For 12 crystals of three elements, the formation energy, density and volume per atom were calculated with PET-OMat-S, using UPET, and are given below. The mean atomic mass was obtained from the formula of each crystal, not from the calculations.

| crystal | formation energy (eV/atom) | density (g/cm³) | volume per atom (Å³) | mean atomic mass (u) |
|---|---|---|---|---|
| Si5Ge2C5 (Cm) | 0.537 | 3.0 | 16.135 | 28.81 |
| Mn2Fe2Ni (I4mm) | 0.054 | 8.1 | 11.484 | 56.05 |
| ZrHfV4 (Pmma) | 0.028 | 8.0 | 16.438 | 78.91 |
| MgCuBi (half-Heusler) | -0.100 | 7.4 | 22.150 | 98.94 |
| W3Si4Ge2 (Fmm2) | -0.168 | 10.5 | 14.232 | 89.90 |
| Ca3Si5Ge (R3) | -0.376 | 2.8 | 21.794 | 37.03 |
| Zn3SeS2 (Imm2) | -0.778 | 4.4 | 21.283 | 56.54 |
| HfNbC2 (R-3m) | -0.792 | 10.3 | 11.923 | 73.85 |
| VMoN2 (P-3m1) | -0.811 | 7.7 | 9.395 | 43.73 |
| MgZn2S3 (Cc) | -1.012 | 3.3 | 21.151 | 41.87 |
| LaCo2P2 (I4/mmm) | -1.017 | 6.6 | 15.949 | 63.74 |
| LaIr2Si2 (P4/nmm) | -1.031 | 10.8 | 17.789 | 115.90 |

The mean atomic mass tended to follow the density. Crystals whose density was higher generally showed a higher mean atomic mass. The tendency did not hold for Mn2Fe2Ni and MgCuBi. Mn2Fe2Ni had a density of 8.1 g/cm³ and a mean atomic mass of 56.05 u, while MgCuBi had 7.4 g/cm³ and 98.94 u, so the higher density came with the lower mean atomic mass. MgCuBi was less dense than Mn2Fe2Ni despite its heavier atoms. Its volume per atom of 22.150 Å³, against 11.484 Å³ for Mn2Fe2Ni, accounted for this. The highest density in the table, 10.8 g/cm³, was found for LaIr2Si2. The lowest, 2.8 g/cm³, was found for Ca3Si5Ge.